Results for crystals that contain arsenic: density of states near the Fermi level and Fermi velocity

We calculated the density of states near the Fermi level and Fermi velocity of 8 crystals that contain arsenic with WC, using FLEUR. The results are collected in the table. The crystal structures had been relaxed with PBEsol before these calculations. The mean atomic mass in the table was taken from the formula, not calculated.

\begin{tabular}{lrrrr}
\hline
crystal & structure & mean atomic mass (u) & DOS within 0.2 eV of the Fermi level (states/eV per atom) & mean Fermi velocity (×10⁵ m/s) \\
\hline
GaAs & NiAs type & 72.32 & 0.42 & 9.03 \\
TaNbAsP & Imm2 & 94.94 & 0.15 & 3.36 \\
ZrHfAsC & P3m1 & 89.16 & 0.65 & 3.04 \\
CrCoAsP & P3m1 & 54.21 & 0.73 & 2.78 \\
VMnAs2 & P-3m1 & 63.93 & 0.80 & 2.65 \\
AlSbAs2 & P-4m2 & 74.65 & 0.37 & 5.46 \\
HfCoAs & half-Heusler & 104.12 & 1.09 & 1.27 \\
SnAs & rock salt & 96.82 & 0.31 & 15.13 \\
\hline
\end{tabular}

In most cases, the crystals with the higher density of states near the Fermi level showed the lower Fermi velocity. An exception to this was found in GaAs compared with TaNbAsP: 0.42 states/eV per atom against 0.15 states/eV per atom for the density of states near the Fermi level, which is higher for GaAs, but 9.03 ×10⁵ m/s against 3.36 ×10⁵ m/s for the Fermi velocity, which is higher for GaAs. The Fermi velocity ranged from 1.27 ×10⁵ m/s for HfCoAs to 15.13 ×10⁵ m/s for SnAs. Calculations of this kind do not show whether all of these crystals can be made, and some of them exist only on paper.